# Computed values of transverse speed of sound and minimum optical phonon frequency for crystals of space group P6_3mc

We start with 9 crystals of space group P6_3mc. Their transverse speed of sound and minimum optical phonon frequency were calculated with PBE in VASP 6.6.1, and the table shows the results. The mean atomic mass, by contrast, is not a result of the calculations. It can be found from the formula.

| crystal | mean atomic mass (u) | transverse speed of sound (km/s) | min. optical phonon at Γ (cm⁻¹) |
|---|---|---|---|
| ScGa2N3 | 37.74 | 3.724 | 52.0 |
| ZnO | 40.69 | 2.760 | 68.9 |
| LiRuN | 40.67 | 2.455 | 50.4 |
| SrIn2SbP | 94.00 | 2.196 | 27.5 |
| Ga2InSb3 | 103.26 | 2.080 | 24.8 |
| CdS | 72.23 | 1.952 | 36.3 |
| ZnHgS2 | 82.52 | 1.928 | 23.2 |
| K6ZnTe4 | 73.67 | 1.584 | 39.0 |
| MgHgTe2 | 120.02 | 1.478 | 17.9 |

The minimum optical phonon frequency ranges from 17.9 cm⁻¹ for MgHgTe2 up to 68.9 cm⁻¹ for ZnO. A higher minimum optical phonon frequency and a lower mean atomic mass tend to go together in these crystals, even if not every crystal fits the pattern. ZnO and ScGa2N3 are an example that does not fit. Although the minimum optical phonon frequency of ZnO is higher (68.9 cm⁻¹, versus 52.0 cm⁻¹ for ScGa2N3), its mean atomic mass is higher (40.69 u, versus 37.74 u).